### Calculated surface energy and mean nearest-neighbour distance of films with (010) faces that contain molybdenum

For 13 films with (010) faces that contain molybdenum, the surface energy and mean nearest-neighbour distance were calculated with PET-OMAD-S, using UPET, and are collected in the following table.

```json
[
  {"crystal": "MoGe2(010)", "crystal structure": "Pnma", "film": "5.2 Å", "surface energy (J/m²)": 2.0, "mean nearest-neighbour distance (Å)": 2.507},
  {"crystal": "HfMoAs4(010)", "crystal structure": "Cm", "film": "8.4 Å", "surface energy (J/m²)": 1.6, "mean nearest-neighbour distance (Å)": 2.569},
  {"crystal": "W4Mo(010)", "crystal structure": "Fmmm", "film": "9.0 Å", "surface energy (J/m²)": 3.4, "mean nearest-neighbour distance (Å)": 2.659},
  {"crystal": "TiMoSi2(010)", "crystal structure": "P2_1/m", "film": "9.9 Å", "surface energy (J/m²)": 2.2, "mean nearest-neighbour distance (Å)": 2.451},
  {"crystal": "MoP2(010)", "crystal structure": "Cmc2_1", "film": "22.3 Å", "surface energy (J/m²)": 1.5, "mean nearest-neighbour distance (Å)": 2.267},
  {"crystal": "Ta2WMo2(010)", "crystal structure": "Fmmm", "film": "4.6 Å", "surface energy (J/m²)": 2.8, "mean nearest-neighbour distance (Å)": 2.613},
  {"crystal": "WMoSi4(010)", "crystal structure": "Cmmm", "film": "11.7 Å", "surface energy (J/m²)": 2.4, "mean nearest-neighbour distance (Å)": 2.551},
  {"crystal": "WMo2(010)", "crystal structure": "Cmmm", "film": "6.7 Å", "surface energy (J/m²)": 3.3, "mean nearest-neighbour distance (Å)": 2.658},
  {"crystal": "NbMo(010)", "crystal structure": "Cmmm", "film": "4.6 Å", "surface energy (J/m²)": 2.5, "mean nearest-neighbour distance (Å)": 2.605},
  {"crystal": "Ti2TaMo3(010)", "crystal structure": "Cmmm", "film": "6.9 Å", "surface energy (J/m²)": 2.4, "mean nearest-neighbour distance (Å)": 2.659},
  {"crystal": "TaMo(010)", "crystal structure": "Cmmm", "film": "11.5 Å", "surface energy (J/m²)": 2.8, "mean nearest-neighbour distance (Å)": 2.709},
  {"crystal": "Nb2WMo(010)", "crystal structure": "Cmm2", "film": "6.9 Å", "surface energy (J/m²)": 2.7, "mean nearest-neighbour distance (Å)": 2.705},
  {"crystal": "NbWMo(010)", "crystal structure": "Fmm2", "film": "6.7 Å", "surface energy (J/m²)": 2.9, "mean nearest-neighbour distance (Å)": 2.695}
]
```

The surface energy and the mean nearest-neighbour distance broadly rise together: the crystals with a higher surface energy mostly have a larger mean nearest-neighbour distance. An exception is seen with WMo2(010) and Nb2WMo(010): WMo2(010) has the higher surface energy (3.3 J/m² against 2.7 J/m²), yet its mean nearest-neighbour distance (2.658 Å) is smaller than that of Nb2WMo(010) (2.705 Å).

The tendency is also broken by W4Mo(010) and TaMo(010). Although a higher surface energy is found for W4Mo(010) (3.4 J/m², compared with 2.8 J/m² for TaMo(010)), its mean nearest-neighbour distance, 2.659 Å, is smaller than the 2.709 Å of TaMo(010). The largest mean nearest-neighbour distance in the table is found for TaMo(010) (2.709 Å), and the smallest for MoP2(010) (2.267 Å).